For 7 crystals that contain zinc, the band gaps were calculated with DD-RSH-CAM, using the unnamed code, and the results are collected in the table. Before these calculations, the crystal structures had been relaxed with HSE06. Mean atomic masses were worked out from the formulas and do not depend on the method of calculation.

```
crystal       structure  band gap (eV)  mean atomic mass (u)
Li2ZnSiSe2S2         C2          3.993                    41
ZnGa2CdCu2S6         P1          2.242                    53
ZnCu2SiSe2S2         C2          2.575                    55
ZnAlGaSiAs4         I-4          1.909                    61
ZnAg2SiSe2S2         C2          2.221                    66
ZnGa2SiAs4        I-42m          1.671                    67
ZnAu2SiSe2S2         C2          1.724                    89
```

The band gap spans from 1.671 eV for ZnGa2SiAs4 to 3.993 eV for Li2ZnSiSe2S2. Crystals with a higher mean atomic mass tend to have a smaller band gap. The mean atomic mass of ZnCu2SiSe2S2 is higher than that of ZnGa2CdCu2S6, 55 u compared with 53 u, and still its band gap is larger: 2.575 eV for ZnCu2SiSe2S2, 2.242 eV for ZnGa2CdCu2S6.